Calculated formation energy, density and mean nearest-neighbour distance of crystals that contain chromium

For 9 crystals that contain chromium, the table gives formation energy, density and mean nearest-neighbour distance as calculated with PBEsol in VASP 6.6.1. The mean atomic mass needs no calculation of the crystal, since the formula fixes it.

| crystal | structure | formation energy (eV/atom) | mean atomic mass (u) | density (g/cm³) | mean nearest-neighbour distance (Å) |
|---|---|---|---|---|---|
| La2NbCrGe6 | P-3m1 | -0.584 | 85.9 | 7.458 | 2.6251 |
| CrFeNi2 | Pmmm | 0.014 | 56.3 | 8.702 | 2.4271 |
| NbCr2Ga | Ama2 | -0.051 | 66.7 | 8.250 | 2.4213 |
| CrCuS2 | R-3m | -0.469 | 44.9 | 4.239 | 2.1830 |
| NbCrRu4N6 | P-3m1 | 0.092 | 52.8 | 9.230 | 2.0822 |
| CrMo2N3 | Cmc2_1 | -0.631 | 47.7 | 8.589 | 2.0751 |
| Ta5CrC3N3 | Imm2 | -0.685 | 86.2 | 12.727 | 2.0318 |
| CrSnO3 | R3c | -1.621 | 43.7 | 6.598 | 2.0093 |
| NbCrTe2O10 | P4 | -1.529 | 40.0 | 5.255 | 1.8202 |

With 2.6251 Å, La2NbCrGe6 has the largest mean nearest-neighbour distance in the table, while NbCrTe2O10 has the smallest, 1.8202 Å. Crystals with a higher formation energy mostly have a larger mean nearest-neighbour distance as well, though not without exceptions. Compare NbCrRu4N6 with La2NbCrGe6: NbCrRu4N6 has the higher formation energy, 0.092 eV/atom against -0.584 eV/atom, and still its mean nearest-neighbour distance (2.0822 Å) is smaller than that of La2NbCrGe6 (2.6251 Å).